# Crystals of space group P-3m1, computed band gaps

For 8 crystals of space group P-3m1, the band gaps were calculated with r2SCAN using the unnamed plane-wave code. The results are collected in the following table. The crystal structures were relaxed beforehand with rVV10. The mean atomic mass listed in the table is not a calculated result. It follows directly from the chemical formula.

| crystal | mean atomic mass (u) | band gap (eV) |
|---|---|---|
| Sn3Se2S4 | 71 | 1.020 |
| Lu2Ge2O5 | 64 | 0.947 |
| Zr3Se2S4 | 62 | 0.828 |
| W2Se3S | 106 | 0.766 |
| TiMo2Sn2S10 | 53 | 0.000 |
| Al2Ge2Te5 | 93 | 0.000 |
| AlInAs2 | 73 | 0.000 |
| ZrMo2Sn2S10 | 56 | 0.000 |

For the 3 entries that contain selenium, the band gap averages 0.871 eV. The remaining entries average 0.189 eV. No clear relation between the band gap and the mean atomic mass is apparent in this table.